Crystals that contain scandium, calculated effective electron mass and band gap

We calculated effective electron mass and band gap for 7 crystals that contain scandium with SCAN, using VASP 6.6.1. The table gives the results. The underlying structures come from a prior relaxation with PBE. The mean atomic mass is not a calculated result but follows from the formula.

| crystal | structure | electron mass (mₑ) | band gap (eV) | mean atomic mass (u) |
|---|---|---|---|---|
| YScAl2O6 | R32 | 3.11 | 4.5 | 28 |
| LuScTa2O8 | P2 | 1.84 | 4.5 | 59 |
| Sc2CdO4 | spinel | 0.37 | 3.2 | 38 |
| ScInO3 | R32 | 0.36 | 3.2 | 42 |
| Sc2AlIn2N5 | I4mm | 0.32 | 0.6 | 42 |
| YSc2N3 | P-3m1 | 0.23 | 0.4 | 37 |
| ScInN2 | P4/mmm | 0.11 | 0.7 | 47 |

The band gap and the effective electron mass largely follow each other: a larger band gap usually comes with a larger effective electron mass. ScInN2 departs from this. Its band gap is larger than that of Sc2AlIn2N5 (0.7 eV against 0.6 eV), yet its effective electron mass is smaller (0.11 mₑ against 0.32 mₑ).